## Computed density and volume per atom for crystals that contain germanium

The table below lists the density and volume per atom of 8 crystals that contain germanium, calculated with PBEsol in VASP. The column with the mean atomic mass is derived from the formula and not from any calculation.

| crystal | structure | density (g/cm³) | mean atomic mass (u) | volume per atom (Å³) |
|---|---|---|---|---|
| Ni2Ge | Pnma | 9.190 | 63 | 11.4 |
| NiGe3 | Fm-3m | 7.332 | 69 | 15.7 |
| GaGe3 | Cu3Au type | 6.464 | 72 | 18.5 |
| Ti3GeC2 | P6_3/mmc | 5.546 | 40 | 12.0 |
| PdGe3 | ReO3 type | 4.746 | 81 | 28.4 |
| TiGe | zinc blende | 4.191 | 60 | 23.9 |
| Si15Ge | F-43m | 2.538 | 31 | 20.2 |
| K3Ge | Fm-3m | 2.099 | 47 | 37.6 |

- With 37.6 Å³, the volume per atom of K3Ge is the largest in the table. That of Ni2Ge, 11.4 Å³, is the smallest.
- In general, a larger volume per atom goes with a lower density, although the trend is not strict.
- One counterexample is PdGe3, whose volume per atom of 28.4 Å³ is larger than that of Si15Ge (20.2 Å³). Its density of 4.746 g/cm³ is nevertheless higher than the 2.538 g/cm³ found for Si15Ge.
- The higher density of PdGe3 despite its larger volume per atom follows from its mean atomic mass, 81 u compared with 31 u for Si15Ge.